## The formation energy, shear modulus and volume per atom of crystals of space group Pm

This table holds calculated values, not measured ones: the formation energy, shear modulus and volume per atom of 10 crystals of space group Pm, obtained with PET-OMAD-S in UPET 0.3.1. I did not calculate the mean atomic mass. It comes directly from the chemical formula.

| crystal | formation energy (eV/atom) | shear modulus (GPa) | mean atomic mass (u) | volume per atom (Å³) |
|---|---|---|---|---|
| Al3Ga3In2N8 | −0.733 | 85.68 | 39 | 12.00 |
| Hf2Si3GeN8 | −1.109 | 57.81 | 45 | 12.55 |
| Ti3VSi4 | −0.759 | 99.62 | 38 | 14.06 |
| PdPt3Si3Ge | −0.659 | 61.23 | 106 | 15.10 |
| TiPd2PtSi3Ge | −0.549 | 45.79 | 77 | 15.13 |
| Pd4SiGe3 | −0.541 | 49.57 | 84 | 15.49 |
| Si3Ge2SnC2 | 0.186 | 54.51 | 47 | 15.72 |
| Si12GeC3 | 0.218 | 52.53 | 28 | 16.05 |
| Ga7BP8 | −0.352 | 53.07 | 47 | 18.79 |
| Ge5Pb3 | 0.195 | 13.60 | 123 | 28.24 |

The highest shear modulus in the table belongs to Ti3VSi4, at 99.62 GPa, and the lowest to Ge5Pb3, at 13.60 GPa. Crystals with a larger volume per atom mostly have a lower shear modulus. The tendency does not hold for Ga7BP8 and TiPd2PtSi3Ge. The volume per atom of Ga7BP8 is 18.79 Å³ and that of TiPd2PtSi3Ge is 15.13 Å³, but the shear modulus of Ga7BP8, 53.07 GPa, is higher than the 45.79 GPa of TiPd2PtSi3Ge. Keep in mind that some of these crystals exist only on paper, and that these calculations do not show whether all of them can be made.